The table holds calculated elastic constant C44 and shear modulus. It covers 10 crystals that contain tellurium. The method is PET-OMat-S+D3(BJ), and the program is UPET 0.3.1. Some crystals in this set exist only on paper. Calculations of this kind cannot tell which ones can be made.

| crystal | C44 (GPa) | shear modulus (GPa) |
|---|---|---|
| Al2TeSe (P3m1) | 4 | 12.5 |
| Al7GaTe4Se4 (R3m) | 8 | 15.9 |
| Ga4Te3S (P3m1) | 9 | 16.3 |
| Hg5TeSe2S2 (R3m) | 10 | 12.2 |
| BaTe (rock salt) | 10 | 17.0 |
| BeCd2Te2Se (P3m1) | 11 | 15.6 |
| Cd4Te2SeS (R3m) | 11 | 13.4 |
| MgCd2Te3 (I-4m2) | 16 | 10.9 |
| AlAgHg2Te4 (I-42m) | 21 | 13.9 |
| GaAuTe2 (I-42d) | 26 | 19.3 |

The shear modulus ranges from 10.9 GPa for MgCd2Te3 to 19.3 GPa for GaAuTe2. In this table, elastic constant C44 and shear modulus show no clear relation. The mean shear modulus is 17.2 GPa for the 3 crystals that contain gallium. For the remaining crystals it is 13.6 GPa.